PET-OMAD-S calculations in UPET 0.3.1 supplied the lattice parameter a, density and minimum optical phonon frequency of the 13 crystals with the Heusler structure that contain tin in the following table.

```
crystal  a (Å)  density (g/cm³)  min. optical phonon at Γ (cm⁻¹)
MgInSn2  7.348             6.30                            61.41
ScInSn2  7.329             6.70                            64.79
ScPd2Sn  6.490             9.15                            81.23
Li2InSn  6.721             5.41                            81.96
YAg2Sn   6.908             8.53                            95.63
LuNi2Sn  6.316            10.83                            97.19
ZrNi2Sn  6.226             9.01                           106.07
ScNi2Sn  6.173             7.93                           108.56
HfNi2Sn  6.202            11.54                           116.24
LiPd2Sn  6.249             9.21                           117.90
YCu2Sn   6.538             7.95                           118.37
LuRu2Sn  6.456            12.24                           148.21
TiFe2Sn  5.960             8.73                           231.42
```

No crystal in the table exceeds TiFe2Sn in minimum optical phonon frequency (231.42 cm⁻¹), and none falls below MgInSn2 (61.41 cm⁻¹). Sorting the table by minimum optical phonon frequency shows the lattice parameter a decreasing for the most part. The tendency fails for YCu2Sn relative to ZrNi2Sn: the minimum optical phonon frequency is higher for YCu2Sn (118.37 cm⁻¹, as against 106.07 cm⁻¹), whereas the lattice parameter a is larger (6.538 Å, as against 6.226 Å). For the 3 crystals that contain indium, the mean minimum optical phonon frequency comes to 69.39 cm⁻¹. The remaining crystals average 122.08 cm⁻¹.